The minimum direct gap and effective electron mass in the following table were computed in FLEUR with LDA, for 8 crystals of four elements. I should mention that the geometries were relaxed with r2SCAN+D3(BJ) before these calculations were done. The mean atomic mass needs no calculation of this kind, since it follows from the formula of each crystal.

| crystal | structure | minimum direct gap (eV) | electron mass (mₑ) | mean atomic mass (u) |
|---|---|---|---|---|
| BiSbTeSe2 | R3m | 0.5 | 0.12 | 123.3 |
| WMoSe2S2 | P-6m2 | 0.6 | 0.59 | 83.6 |
| GaInSeS | P6_3mc | 0.7 | 0.11 | 73.9 |
| Sb2TeSeS | R3m | 0.7 | 0.94 | 96.4 |
| Na2CaH2Cl2 | P4/mmm | 2.3 | 0.59 | 22.7 |
| La2SeCl2F2 | R-3m | 2.5 | 0.87 | 66.5 |
| Rb2CaH2Cl2 | P4/mmm | 3.4 | 0.87 | 40.6 |
| Cs2CaH2Cl2 | P4/mmm | 3.6 | 1.10 | 54.1 |

On the whole, the minimum direct gap tends to be larger where the effective electron mass is larger. Compare WMoSe2S2 and GaInSeS: the effective electron mass is larger for WMoSe2S2 (0.59 mₑ, against 0.11 mₑ), but the minimum direct gap is smaller (0.6 eV, against 0.7 eV).

Cs2CaH2Cl2 has the largest effective electron mass in the table, 1.10 mₑ, and GaInSeS the smallest, 0.11 mₑ. On average, the effective electron mass is 0.86 mₑ for the 4 crystals that contain chlorine and 0.44 mₑ for the remaining ones.